### Calculated maximum atomic spin moment and maximum gap near the Fermi level of point defects in crystals that contain silicon

Table 1 lists the maximum atomic spin moment and maximum gap near the Fermi level of 10 point defects in crystals that contain silicon. I calculated all values with PBE0 in VASP 6.6.1. The structures used here had been relaxed with r2SCAN in advance.

| crystal | crystal structure | defect | max. spin moment of an atom (μB) | max. gap near the Fermi level (eV) |
|---|---|---|---|---|
| SiC | zinc blende | Mg-doped, cell of 54 atoms | 0.20 | 1.0 |
| MgSiN2 | I-42d | N interstitial, cell of 33 atoms | 0.46 | 3.1 |
| Si3N4 | P6_3/m | Ag-doped, cell of 42 atoms | 0.69 | 4.0 |
| HfSiC2 | P3m1 | N-doped, cell of 32 atoms | 0.11 | 1.3 |
| SnSiO4 | Pc | 12.5% N | 0.60 | 4.0 |
| MgSiO3 | R3c | Si vacancy, cell of 39 atoms | 0.55 | 5.7 |
| SiO2 | P4_12_12 | Cd-doped, cell of 24 atoms | 0.63 | 4.9 |
| Mg2TiSiO6 | R3 | Mg-on-Ti antisite, cell of 40 atoms | 0.34 | 4.2 |
| Hf3SiO8 | Immm | Sb-doped, cell of 48 atoms | 0.28 | 2.5 |
| Al2SiO5 | P-1 | Cd-doped, cell of 32 atoms | 0.48 | 5.3 |

Of the crystals in the table, the Si vacancy in MgSiO3 has the largest maximum gap near the Fermi level, 5.7 eV, and Mg-doped SiC has the smallest, 1.0 eV. Crystals with a larger maximum gap near the Fermi level tend to have a larger maximum atomic spin moment as well, although the trend is not strict. I find a departure from this tendency in Cd-doped Al2SiO5 and Ag-doped Si3N4. The maximum gap near the Fermi level is 5.3 eV for Cd-doped Al2SiO5 and 4.0 eV for Ag-doped Si3N4, so it is larger for Cd-doped Al2SiO5, yet the maximum atomic spin moment of Cd-doped Al2SiO5, 0.48 μB, is smaller than the 0.69 μB of Ag-doped Si3N4. Of the crystals in the table, 6 contain oxygen. Their maximum gap near the Fermi level averages 4.4 eV, against 2.4 eV for all others.